Calculated band gaps of crystals that contain silicon

Using VASP, I obtained the band gaps of 11 crystals that contain silicon at the HSE06 level. These calculated values are listed in the table. I took the crystal structures from earlier relaxations performed with PBE. The mean atomic mass follows from the formula and does not depend on the calculations.

```
crystal    structure  band gap (eV)  mean atomic mass (u)
Li8SiGeO8       Amm2            6.3                    16
SiO2        I4_1/amd            7.8                    20
SiO2           Fd-3m            7.1                    20
MgZnSi2O6         R3            6.3                    24
SiPbB12       P4/mmm            0.9                    26
Si2P2O        Cmc2_1            2.3                    27
Si3SnO8         Cmmm            5.0                    28
SiGe            Imm2            1.0                    50
Si3Sn          P-4m2            0.8                    51
SiGe2           Cmcm            0.7                    58
SiPb3O         Pm-3m            0.0                   133
```

- In this set, the band gap is largest for SiO2 (I4_1/amd) and smallest for SiPb3O, at 7.8 eV and 0.0 eV respectively.
- The band gap and the mean atomic mass broadly run against each other in this table. A larger band gap usually comes with a lower mean atomic mass.
- An exception is Si3SnO8: its band gap of 5.0 eV is larger than that of SiPbB12 (0.9 eV), but its mean atomic mass is higher, 28 u compared with 26 u.
- Of the crystals in the table, 7 contain oxygen. Their band gap averages 5.0 eV, against 0.8 eV for all others.